A table of 18 crystals of space group R3m that contain oxygen is given below, with the volume per atom, Young's modulus and bulk modulus of each. These quantities were computed with MACE-MPA-0, and MACE was used for the calculations.

| crystal | volume per atom (Å³) | Young's modulus (GPa) | bulk modulus (GPa) |
|---|---|---|---|
| ScAlO3 | 10.61 | 248.1 | 193 |
| MgAlInO4 | 11.54 | 174.6 | 154 |
| Zn3Ga2O6 | 11.60 | 126.5 | 151 |
| SrNb3O6 | 12.84 | 86.3 | 146 |
| InFeNiO4 | 12.32 | 134.2 | 139 |
| MgCu4O5 | 11.76 | 52.6 | 128 |
| HfSnO3 | 14.90 | 142.0 | 125 |
| Ga2CO | 12.65 | 145.6 | 122 |
| Mg3Cu4O7 | 11.94 | 67.8 | 121 |
| Ga2CdO4 | 12.50 | 100.9 | 118 |
| AlGaCO | 12.31 | 138.8 | 108 |
| Mg2Zn2HgO5 | 13.35 | 90.1 | 106 |
| TiSbO3 | 13.85 | 92.5 | 95 |
| MnSbO3 | 13.27 | 87.9 | 81 |
| LaInTeO | 27.05 | 51.6 | 54 |
| KNaPd4O6 | 16.58 | 40.4 | 46 |
| K2ZrAlBO6 | 14.83 | 53.8 | 42 |
| CsRbCl2O6 | 21.03 | 16.9 | 14 |

The largest volume per atom in the table is found for LaInTeO (27.05 Å³), and the smallest volume per atom for ScAlO3 (10.61 Å³). As a rule, crystals with a larger volume per atom are seen to have a lower bulk modulus, although there are exceptions. An exception to this tendency is formed by SrNb3O6 and Mg3Cu4O7. The volume per atom of SrNb3O6 is larger (12.84 Å³ against 11.94 Å³), yet its bulk modulus (146 GPa) is higher than that of Mg3Cu4O7 (121 GPa).